**Table of work function and density of states near the Fermi level for films with (100) faces**

Calculations with PBE+rVV10L in VASP gave the work function and density of states near the Fermi level shown here for 13 films with (100) faces. All structures had been relaxed with PBE before these calculations.

| crystal | crystal structure | film | work function (eV) | DOS within 0.2 eV of the Fermi level (states/eV per atom) |
|---|---|---|---|---|
| Ti2N(100) | rutile | 19.8 Å | 3.4 | 0.74 |
| TiMo(100) | Cmmm | 11.1 Å | 3.8 | 1.36 |
| ZrTiMo2Si4(100) | – | 8 Å, Zr at the surface | 3.9 | 0.63 |
| HfTiMo2Si4(100) | – | 8 Å, Hf at the surface | 4.1 | 0.62 |
| TiMoSi2(100) | – | 8 Å, Ti at the surface | 4.4 | 0.74 |
| TiGa3(100) | I4/mmm | 7.6 Å | 4.4 | 0.77 |
| Mn3Cr2Al5Ge5(100) | – | 10 Å, Cr at the surface | 4.5 | 0.54 |
| Mn3Al5Fe2Ge5(100) | – | 10 Å, Fe at the surface | 4.6 | 0.54 |
| MnAlGe(100) | – | 10 Å, Mn at the surface | 4.6 | 0.53 |
| NiGe(100) | Pnma | 13.5 Å | 4.7 | 0.48 |
| RuWN(100) | P4/nmm | 4.2 Å | 4.7 | 0.71 |
| TiNiSi(100) | Pnma | 12.3 Å | 4.8 | 0.61 |
| Al2NiPt(100) | Pmn2_1 | 8.3 Å | 4.8 | 0.45 |

For the 7 entries that contain titanium, the mean work function is 4.1 eV, compared with 4.7 eV for all other entries. Crystals with a higher density of states near the Fermi level tend to have a smaller work function. An exception is RuWN(100): its density of states near the Fermi level is higher than that of Mn3Cr2Al5Ge5(100) (0.71 states/eV per atom against 0.54 states/eV per atom), but its work function is larger (4.7 eV against 4.5 eV).